This table gathers calculated densities for 9 crystals of three elements. The calculations were done in SIESTA with PBE. The column with the mean atomic mass needs no calculation, since the formula fixes it.

| crystal | density (g/cm³) | mean atomic mass (u) |
|---|---|---|
| Al2PN (P3m1) | 2.7 | 24.7 |
| SrCa3O4 (R-3m) | 3.8 | 34.0 |
| Zr3TiO8 (P-43m) | 5.6 | 37.5 |
| LiMg10Pb (P-62m) | 2.7 | 38.1 |
| Zr2GeO6 (Immm) | 6.0 | 39.0 |
| NaZnP (P4/nmm) | 3.5 | 39.8 |
| HfWS8 (P422) | 5.3 | 61.9 |
| BaGaAg2 (R-3m) | 6.4 | 105.7 |
| Sr3Ca3Hg4 (Amm2) | 6.2 | 118.5 |

Compare Zr3TiO8 and LiMg10Pb. Their mean atomic masses are close, at 37.5 u and 38.1 u, while the density is 5.6 g/cm³ for Zr3TiO8 and 2.7 g/cm³ for LiMg10Pb. As a rule of thumb for this table, the density is higher in crystals whose mean atomic mass is higher.

The tendency does not hold everywhere. Compare NaZnP and Zr3TiO8: the mean atomic mass is 39.8 u for NaZnP and 37.5 u for Zr3TiO8, while the density is 3.5 g/cm³ for NaZnP and 5.6 g/cm³ for Zr3TiO8, so the density of NaZnP is lower. Because density equals the mean atomic mass over the volume per atom, a crystal with heavier atoms can still be the less dense one if those atoms take up enough room. This is what happens for NaZnP, with a volume per atom of 18.96 Å³ against 11.17 Å³ for Zr3TiO8. We find a further case in LiMg10Pb and SrCa3O4. With 38.1 u, the mean atomic mass of LiMg10Pb is higher than the 34.0 u of SrCa3O4, yet the density of LiMg10Pb, 2.7 g/cm³, is lower than that of SrCa3O4, 3.8 g/cm³. The comparison between LiMg10Pb and SrCa3O4 is settled by volume. With 23.20 Å³ per atom against 14.95 Å³, the atoms of LiMg10Pb are spread out enough that, despite their greater mass, its density ends up lower, since density is the mean atomic mass divided by the volume per atom.